For 16 point defects in crystals that contain tellurium, I calculated the density of states near the Fermi level, change in volume per atom and distance to the site's neighbours with rVV10 as implemented in the unnamed code. The results are collected in the following table.

```
crystal,crystal structure,defect,DOS within 0.4 eV of the Fermi level (states/eV per atom),change in volume (%),mean distance to neighbours (Å)
Pt5Te2Se8,P3m1,"Cl-doped, cell of 60 atoms",0.377,0.01,2.6590
GaGe2SbTe5,P3m1,"Pb-doped, cell of 36 atoms",0.380,0.21,3.2229
B2TeC,R3m,"Se-doped, cell of 28 atoms",0.204,-1.45,2.0055
Hf2TeSeS2,P3m1,"Y-doped, cell of 24 atoms",0.227,0.88,2.7706
TiTe2,CdI2 type,"Ga-doped, cell of 27 atoms",0.575,1.25,2.8800
ZrMoTe4,P2_1/m,12.5% Ta,0.461,-0.53,2.8449
MgSiTe3,R3m,"Bi-doped, cell of 35 atoms",0.603,1.99,3.1263
ZrWTe2S2,P-6m2,"Se-doped, cell of 24 atoms",0.517,-1.14,2.5861
Zr3Te2,I4/mmm,"Se-doped, cell of 25 atoms",0.765,-1.00,2.8141
Ti2Te2C,I4/mmm,"As-doped, cell of 25 atoms",0.672,-1.07,2.6166
AuGe2SbTe5,P3m1,"Bi-doped, cell of 36 atoms",0.501,2.37,3.1592
Ga2GeSb2Te7,P3m1,"Pb-doped, cell of 48 atoms",0.448,1.72,3.1807
Sc2GeTe2Se2,R3m,"Cl-doped, cell of 28 atoms",0.310,-0.66,2.6849
WMoTe4,P2_1/m,"Ta-doped, cell of 24 atoms",0.358,-0.54,2.8653
ReMo3Te8,Pmm2,12.5% Sb,0.540,-1.94,2.7864
NbTe2,CdI2 type,25% Bi,0.712,-0.26,3.0504
```

Of the crystals in the table, Se-doped Zr3Te2 has the highest density of states near the Fermi level (0.765 states/eV per atom) and Se-doped B2TeC the lowest (0.204 states/eV per atom). Within this set, the distance to the site's neighbours and the density of states near the Fermi level vary without any evident connection.

A similar distance to the site's neighbours does not imply a similar density of states near the Fermi level, as ZrMoTe4 with 12.5% Ta and Se-doped Zr3Te2 show: their distances to the site's neighbours are 2.8449 Å and 2.8141 Å, their densities of states near the Fermi level 0.461 states/eV per atom and 0.765 states/eV per atom. Separating the 3 crystals that contain selenium from the rest gives mean densities of states near the Fermi level of 0.305 states/eV per atom and 0.518 states/eV per atom, respectively.